### The mean nearest-neighbour distance and electron affinity of films that contain oxygen

The entries of the following table give the mean nearest-neighbour distance and electron affinity of 14 films that contain oxygen, as computed with PBE in Quantum ESPRESSO.

```
crystal           crystal structure                    film  mean nearest-neighbour distance (Å)  electron affinity (eV)
In2O3(10-11)                   R-3c                   9.2 Å                                2.085                   5.705
ZnGeO3(11-20)                   R3c                   7.6 Å                                1.843                   5.629
NbVO5(100)                   Pmn2_1                   9.3 Å                                1.745                   5.033
ZnO(110)                zinc blende                   9.8 Å                                1.949                   4.835
VCrO4(110)                     Cmcm                   9.3 Å                                1.739                   4.731
TaGaO4(010)                  Pmc2_1                  15.0 Å                                1.954                   4.667
Zr3VO8(001)                    Immm                   6.8 Å                                1.955                   4.289
NaAgO(110)             half-Heusler                   4.0 Å                                2.130                   4.076
LaAlCu2O4(11-20)                  –  8 Å, Al at the surface                                1.928                   3.229
ScAlO3(11-20)                   R3c                   7.6 Å                                1.886                   2.865
LiTaO3(11-20)                   R-3                   7.9 Å                                1.917                   2.843
ZrTiPb2O6(010)                 Amm2                  12.0 Å                                2.028                   2.840
La2ScInO6(010)               P2_1/c                   5.7 Å                                2.119                   2.269
CsClO4(001)                   F-43m                  16.2 Å                                1.790                   1.740
```

Within this set, the electron affinity of a crystal gives little indication of its mean nearest-neighbour distance. Among all entries, the largest electron affinity is found for In2O3(10-11) and the smallest electron affinity for CsClO4(001), with values of 5.705 eV and 1.740 eV respectively.